For 12 crystals of space group Cm, the table gives volume per atom and density. The values come from PBE+D3(BJ) calculations that I run in VASP 6.6.1. The mean atomic mass is taken from the formula, not from the calculations.

| crystal | volume per atom (Å³) | mean atomic mass (u) | density (g/cm³) |
|---|---|---|---|
| Sn5Se8S2 | 25.11 | 86 | 5.68 |
| WSe2 | 19.85 | 114 | 9.53 |
| Ta3Au2AsO13 | 14.03 | 64 | 7.60 |
| WC | 10.36 | 98 | 15.70 |
| MoS2 | 19.04 | 53 | 4.65 |
| BN | 8.88 | 12 | 2.32 |
| B12N11 | 9.11 | 12 | 2.25 |
| Hf5Se8S2 | 23.82 | 106 | 7.38 |
| NiPdIrWMo | 14.29 | 127 | 14.81 |
| C3O | 10.91 | 13 | 1.98 |
| C3N | 7.91 | 13 | 2.63 |
| B | 7.72 | 11 | 2.32 |

I see a tendency for the volume per atom to be larger in crystals whose mean atomic mass is higher. Compare NiPdIrWMo with Sn5Se8S2. The mean atomic mass is 127 u for NiPdIrWMo and 86 u for Sn5Se8S2. The volume per atom is 14.29 Å³ and 25.11 Å³. So NiPdIrWMo has the higher mean atomic mass and yet the smaller volume per atom. The mean volume per atom is 22.93 Å³ among the crystals that contain selenium (there are 3) and 11.36 Å³ among the others.